Calculated values (r2SCAN, the unnamed code) of the formation energy, mean nearest-neighbour distance and degree of spin polarisation near the Fermi level for 10 crystals that contain oxygen follow.

```
crystal           structure  formation energy (eV/atom)  mean nearest-neighbour distance (Å)  degree of spin polarisation (%)
Sr2TiRuO6              I4/m                     −2.7702                               2.0953                            100.0
MgCuO2                P-6m2                     −1.7555                               2.0159                              2.0
BaRuO3     cubic perovskite                     −2.0179                               2.1772                             56.6
Ru2SnPbO6            P4/mmm                     −1.0189                               2.1345                             44.9
CaRuO3     cubic perovskite                     −1.9286                               2.1065                             68.6
Ca2TiRuO6              I4/m                     −2.7336                               2.0417                            100.0
La2AlRuO6            P4/mmm                     −2.9200                               2.0658                             99.1
LaTiO3                 P3m1                     −3.1289                               2.1664                            100.0
Ba2TiRuO6             Fm-3m                     −2.7334                               2.1572                            100.0
DyAgO2             I4_1/amd                     −2.2808                               2.2949                             99.0
```

On the whole, as formation energy rises, degree of spin polarisation near the Fermi level falls, with some departures. An exception: Ba2TiRuO6, with formation energy −2.7334 eV/atom, has a degree of spin polarisation near the Fermi level of 100.0 %, while La2AlRuO6, with formation energy −2.9200 eV/atom, has 99.1 %. So Ba2TiRuO6 has the higher formation energy, but its degree of spin polarisation near the Fermi level is higher. For the 4 crystals that contain titanium, the mean degree of spin polarisation near the Fermi level is 100.0 %, against 61.7 % for the others.